# Crystals that contain sodium: maximum atomic spin moments

Listed below are the maximum atomic spin moments of 10 crystals that contain sodium, as calculated with LDA in CP2K. These calculations start from structures that had already been relaxed with PBEsol. Unlike the other columns, the mean atomic mass was not calculated but taken from the formula.

\begin{tabular}{lrrr}
\hline
crystal & structure & max. spin moment of an atom (μB) & mean atomic mass (u) \\
\hline
NaCrSe2 & R-3m & 3.31 & 58 \\
Na4MnSiF12 & R-3m & 2.85 & 22 \\
NaCrO2 & C2/m & 2.89 & 27 \\
KNaMnF4 & I4mm & 4.77 & 28 \\
Na2AlNiF7 & Imma & 1.68 & 24 \\
Na2MnGeS4 & I-42m & 4.56 & 38 \\
NaVCuN2 & P-4m2 & 0.74 & 33 \\
Na2MnF4 & I4/mmm & 4.76 & 25 \\
KNaFeF4 & I4mm & 3.70 & 28 \\
NaVS2 & R3m & 2.14 & 35 \\
\hline
\end{tabular}

At the top end of the maximum atomic spin moment range stands KNaMnF4 with 4.77 μB. The bottom end is NaVCuN2 with 0.74 μB. Between mean atomic mass and maximum atomic spin moment there is no evident trend across the listed crystals. Of the entries, 4 contain manganese. Their mean maximum atomic spin moment is 4.23 μB, while the remaining crystals average 2.41 μB.